Density, formation energy and volume per atom for a set of crystals with the rock-salt structure

Each row of the table is one of 13 crystals with the rock-salt structure, and the columns give its density, formation energy and volume per atom. The numbers were calculated in CP2K with rev-vdW-DF2.

| crystal | density (g/cm³) | formation energy (eV/atom) | volume per atom (Å³) |
|---|---|---|---|
| SnS | 4.91 | −0.572 | 25.50 |
| PbS | 7.25 | −0.721 | 27.39 |
| TiC | 4.92 | −0.987 | 10.11 |
| ZrN | 7.20 | −1.962 | 12.14 |
| GeS | 4.25 | −0.418 | 20.47 |
| InN | 8.14 | 0.153 | 13.13 |
| ScSe | 5.07 | −1.690 | 20.31 |
| NaBr | 3.25 | −1.772 | 26.30 |
| YSe | 5.88 | −1.853 | 23.72 |
| LaSe | 6.37 | −2.011 | 28.41 |
| HfC | 12.76 | −1.149 | 12.40 |
| ScN | 4.31 | −2.217 | 11.36 |
| NaF | 2.78 | −2.805 | 12.54 |

- The volume per atom ranges from 10.11 Å³ for TiC to 28.41 Å³ for LaSe.
- In this table the volume per atom and the formation energy show no clear relation.
- Down one group of the periodic table, with everything else unchanged, the volume per atom rises step by step: GeS 20.47 Å³, SnS 25.50 Å³, PbS 27.39 Å³.